We calculated formation energy and band gap for 15 crystals that contain strontium with PBEsol, running Quantum ESPRESSO. The values follow. The mean atomic mass is not a calculated result but follows from the formula.

```
crystal     structure  mean atomic mass (u)  formation energy (eV/atom)  band gap (eV)
SrCaBi         I4/mmm                   112                     -0.7315            0.0
BaSrFeCuO6      F-43m                    44                     -1.7473            0.0
SrFeCO2        P4/mmm                    37                     -0.8716            0.0
Sr3Cu2O5         Immm                    47                     -2.0218            0.0
BaSrOsO4         I4mm                    68                     -2.1127            0.0
SrFeSnBi       I4/mmm                   118                     -0.1414            0.0
SrCaW2S6       P4/mmm                    69                     -0.8930            0.0
BaSrCa8          P4/m                    55                      0.0180            0.0
SrAsH             R3m                    55                     -0.7406            0.4
Ba2SrSn3O9       Cmmm                    57                     -2.2582            0.9
SrCa2As2        P-3m1                    64                     -1.1768            1.4
Sr2ZrTiO6        Amm2                    41                     -3.2968            2.8
BaSrTiSnO6        I-4                    49                     -2.7727            3.1
SrHfAl2O6        Imm2                    42                     -3.1686            4.1
RbSrCO3F        P-6m2                    36                     -2.4959            4.2
```

- The highest formation energy is that of BaSrCa8, at 0.0180 eV/atom, and the lowest is that of Sr2ZrTiO6, at -3.2968 eV/atom.
- Crystals with a higher formation energy mostly have a smaller band gap.
- SrAsH and Sr3Cu2O5 go against this tendency. The formation energy of SrAsH is -0.7406 eV/atom and that of Sr3Cu2O5 is -2.0218 eV/atom, but the band gap of SrAsH, 0.4 eV, is larger than that of Sr3Cu2O5, 0.0 eV.
- For the 9 crystals that contain oxygen, the formation energy averages -2.3051 eV/atom. The remaining crystals average -0.6109 eV/atom.